The table below lists the net spin moments per atom of 17 crystals that contain titanium, calculated with AM05 in VASP. Before these calculations, the structures were relaxed with a different method, PBEsol. The mean atomic mass is not a result of the calculations. It follows directly from the formula.

| crystal | net moment per atom (μB) | mean atomic mass (u) |
|---|---|---|
| TiFe2 (P6_3/mmc) | 0.364 | 53.2 |
| TiNbV2O8 (Cmm2) | 0.250 | 30.9 |
| TiAlO3 (R3c) | 0.200 | 24.6 |
| Ti2AlGaO6 (R3) | 0.200 | 28.8 |
| TiCo (CsCl type) | 0.196 | 53.4 |
| Ti2NbVO8 (Pmmm) | 0.136 | 30.6 |
| Ti4Al6Co7 (Im-3m) | 0.115 | 45.1 |
| SrLiTiH6 (F-43m) | 0.111 | 16.5 |
| NaTiSe2 (R-3m) | 0.097 | 57.2 |
| Hf2TiVO8 (P-1) | 0.083 | 48.6 |
| Ti3VO8 (C2/m) | 0.083 | 26.9 |
| HfTi2VO8 (P-1) | 0.083 | 37.8 |
| TiCuPbH6 (F-43m) | 0.064 | 36.1 |
| TiNb2VS8 (Cm) | 0.055 | 45.1 |
| TiMo3CN3 (P3m1) | 0.048 | 48.7 |
| TiMo3C2N2 (P3m1) | 0.018 | 48.5 |
| TiMo3C4 (P-6m2) | 0.000 | 48.0 |

- The net spin moment per atom ranges from 0.000 μB for TiMo3C4 to 0.364 μB for TiFe2.
- In this set of crystals, the net spin moment per atom and the mean atomic mass do not appear to be related in any clear way.
- A mean net spin moment per atom of 0.022 μB is found for the 3 crystals that contain molybdenum, compared with 0.145 μB for the remainder.